# Calculated minimum optical phonon frequency, density and Debye temperature for crystals of space group Pmm2

The table below lists 13 crystals of space group Pmm2 with their minimum optical phonon frequency, density and Debye temperature, all of them calculated with PBEsol in the unnamed code.

```
crystal,min. optical phonon at Γ (cm⁻¹),density (g/cm³),elastic Debye temperature (K)
AlGa3Bi3P,28,6.521,209.05
AlGa3Bi3As,29,6.645,204.02
Si5Sn3,39,4.139,337.23
Mg3Cd3SeS5,49,4.705,373.07
InCuAg2,72,9.939,216.37
Al2CuAg,93,6.344,344.77
WMoSiGe,98,10.463,430.27
CuIrMo2,113,13.279,414.11
NiPtMo2,113,13.296,427.33
WMoSiN,130,10.612,439.68
HfTi2TaN4,145,10.466,600.57
HfNbN2,164,11.143,598.11
RuW2MoC4,166,12.635,683.40
```

Of all the crystals here, the density is highest for NiPtMo2 (13.296 g/cm³) and lowest for Si5Sn3 (4.139 g/cm³). Looking across the table, a higher minimum optical phonon frequency tends to come with a higher density.

An exception is HfNbN2: its minimum optical phonon frequency is higher than that of NiPtMo2 (164 cm⁻¹ against 113 cm⁻¹), yet its density is lower (11.143 g/cm³ against 13.296 g/cm³). Likewise, if you compare HfTi2TaN4 with CuIrMo2, you find that the minimum optical phonon frequency of HfTi2TaN4 is higher, at 145 cm⁻¹ versus 113 cm⁻¹, but the density of HfTi2TaN4 (10.466 g/cm³) is lower than that of CuIrMo2 (13.279 g/cm³).